The table below contains 10 crystals of space group P6_3/mmc, together with their maximum atomic spin moment, volume per atom and formation energy as calculated in VASP 6.6.1 with PBE+U. The mean atomic mass follows from the chemical formula alone and is not a result of the calculations.

<table>
<tr><th>crystal</th><th>max. spin moment of an atom (μB)</th><th>volume per atom (Å³)</th><th>mean atomic mass (u)</th><th>formation energy (eV/atom)</th></tr>
<tr><td>Rb3Cr2F9</td><td>2.9</td><td>17.5</td><td>38</td><td>-3.10</td></tr>
<tr><td>Eu2RuRe3</td><td>6.6</td><td>19.3</td><td>161</td><td>0.34</td></tr>
<tr><td>CaEu2Al3Ge3</td><td>6.7</td><td>24.1</td><td>71</td><td>-0.49</td></tr>
<tr><td>Sr3NiIr2O9</td><td>1.8</td><td>13.0</td><td>57</td><td>-2.05</td></tr>
<tr><td>Gd2OsRe3</td><td>6.9</td><td>18.8</td><td>177</td><td>-0.14</td></tr>
<tr><td>Rb3MnNi2F9</td><td>4.7</td><td>15.4</td><td>40</td><td>-2.78</td></tr>
<tr><td>Cs2KCo2F9</td><td>3.2</td><td>18.1</td><td>42</td><td>-2.64</td></tr>
<tr><td>Cs3Fe2F9</td><td>4.4</td><td>19.7</td><td>49</td><td>-2.90</td></tr>
<tr><td>BaSrCr2O6</td><td>2.0</td><td>12.8</td><td>42</td><td>-2.57</td></tr>
<tr><td>Cs2RbFe2F9</td><td>4.4</td><td>19.0</td><td>45</td><td>-2.90</td></tr>
</table>

In most cases, the crystals with a larger maximum atomic spin moment are also those with a larger volume per atom. One exception concerns Gd2OsRe3 and Cs3Fe2F9. The maximum atomic spin moment is larger for Gd2OsRe3 (6.9 μB) than for Cs3Fe2F9 (4.4 μB), while the volume per atom of Gd2OsRe3, at 18.8 Å³, is smaller than that of Cs3Fe2F9, at 19.7 Å³.